## Mean nearest-neighbour distance and elastic constant C11 of crystals that contain zirconium

Calculated mean nearest-neighbour distance and elastic constant C11 for 10 crystals that contain zirconium. Method: SevenNet-0. Code: SevenNet 0.13.0.

```
crystal,mean nearest-neighbour distance (Å),C11 (GPa)
ZrFe2 (cubic Laves),2.64,210.3
ZrWN2 (P-3m1),2.22,497.1
Zr6ZnPt (Pm-3),2.81,118.3
Zr6ZnCo (Pm-3),2.76,112.9
SrZrO3 (cubic perovskite),2.27,313.9
Zr2TiC (P6_3/mmc),2.49,180.0
ZrHfTiN3 (I4mm),2.19,441.2
ZrSi3C4 (P3m1),1.92,332.2
BaZrS3 (P6_3/mmc),2.75,68.7
ZrNbN2 (P4/nmm),2.20,407.8
```

Where the mean nearest-neighbour distance is larger, the elastic constant C11 is mostly lower. Not all pairs follow. For ZrWN2, mean nearest-neighbour distance is 2.22 Å and elastic constant C11 is 497.1 GPa. For ZrSi3C4, mean nearest-neighbour distance is 1.92 Å and elastic constant C11 is 332.2 GPa. So the larger mean nearest-neighbour distance comes with the higher elastic constant C11 here.

Another exception: Zr6ZnPt against BaZrS3. The mean nearest-neighbour distance of Zr6ZnPt is larger, 2.81 Å against 2.75 Å. Its elastic constant C11 is still higher, 118.3 GPa against 68.7 GPa. Split the table. The 3 crystals that contain nitrogen have a mean elastic constant C11 of 448.7 GPa. The remaining ones have 190.9 GPa.